Calculated band gaps of crystals that contain calcium

The table gives band gaps for 15 crystals that contain calcium, calculated with RPBE in GPAW. The structures had been relaxed beforehand with PBEsol. The mean atomic mass comes from the formula, not from the calculations.

| crystal | band gap (eV) | mean atomic mass (u) |
|---|---|---|
| CaNi2As2 (I4/mmm) | 0.000 | 61 |
| Ca4SbPO (I4mm) | 1.214 | 47 |
| KCaZrBiO6 (F-43m) | 1.786 | 48 |
| CaAgP (P-62m) | 0.000 | 60 |
| CaHfAs2 (R-3m) | 0.000 | 92 |
| CaAgPO4 (Cmcm) | 2.168 | 35 |
| Ba2CaTi4PbO12 (I4mm) | 1.876 | 45 |
| BaCaPb2O6 (P4/mmm) | 0.000 | 69 |
| CaPb (P4/mmm) | 0.000 | 124 |
| BaCaTi2O6 (P4mm) | 1.867 | 37 |
| BaCaZr2O6 (Pmm2) | 3.342 | 46 |
| CaPd2As2 (I4/mmm) | 0.000 | 81 |
| Ca2TiPbO6 (I4/m) | 1.713 | 43 |
| KCaZrTaO6 (F-43m) | 2.829 | 45 |
| CaFe2As2 (I4/mmm) | 0.000 | 60 |

Taking the 3 crystals that contain zirconium, the band gap averages 2.652 eV, against 0.737 eV for the remainder. On the whole, the mean atomic mass is lower where the band gap is larger. BaCaZr2O6 and BaCaTi2O6 are an exception. The band gap of BaCaZr2O6, 3.342 eV, exceeds that of BaCaTi2O6, 1.867 eV, yet the mean atomic mass of BaCaZr2O6 is higher: 46 u against 37 u.